## Volume per atom and density of crystals of space group P4/mmm from calculation

Calculations with MACE-MPA-0 in MACE supplied the volume per atom and density shown here for 19 crystals of space group P4/mmm. Only the formula is needed for the mean atomic mass, so it is not a result of the calculations.

| crystal | volume per atom (Å³) | mean atomic mass (u) | density (g/cm³) |
|---|---|---|---|
| Mg6InCd | 22.421 | 46.6 | 3.5 |
| Lu6ZnInC2 | 21.615 | 125.4 | 9.6 |
| LiCo4Bi2P | 19.482 | 86.5 | 7.4 |
| Mg2SeS | 19.315 | 39.9 | 3.4 |
| Cd6PtRuC2 | 18.004 | 99.5 | 9.2 |
| TaRu | 16.028 | 141.0 | 14.6 |
| Pt2SiGe | 15.750 | 122.7 | 12.9 |
| CaZr2SnO6 | 14.537 | 43.7 | 5.0 |
| Ba2SrSn3O9 | 14.389 | 57.5 | 6.6 |
| TiNbAsC | 14.078 | 56.9 | 6.7 |
| Al3Co | 14.019 | 35.0 | 4.1 |
| TaWSi4 | 13.925 | 79.5 | 9.5 |
| BaCa2Sn3O9 | 13.847 | 47.8 | 5.7 |
| CoRu7 | 13.640 | 95.8 | 11.7 |
| CoRu | 12.400 | 80.0 | 10.7 |
| MnAl2Ni3 | 12.231 | 47.5 | 6.4 |
| LaYGa2O6 | 11.661 | 46.3 | 6.6 |
| Hf3TiN4 | 11.247 | 79.9 | 11.8 |
| Lu2MgTiO6 | 11.246 | 51.8 | 7.7 |

Across the table, mean atomic mass mostly increases along with density, so a higher density tends to mean a higher mean atomic mass. Consider Hf3TiN4 and Cd6PtRuC2. Although the density of Hf3TiN4 is higher (11.8 g/cm³ against 9.2 g/cm³), its mean atomic mass is lower: 79.9 u against 99.5 u. Volume per atom explains why Cd6PtRuC2 is less dense than Hf3TiN4 although its atoms are heavier: 18.004 Å³ against 11.247 Å³. Density is mean atomic mass divided by this volume. TaRu has the highest density in the table, at 14.6 g/cm³, and Mg2SeS the lowest, at 3.4 g/cm³. Lu6ZnInC2 and TaWSi4 have nearly the same density (9.6 g/cm³ and 9.5 g/cm³) but clearly different mean atomic mass: 125.4 u against 79.5 u. The 4 crystals that contain ruthenium have a mean density of 11.5 g/cm³, the others one of 7.1 g/cm³.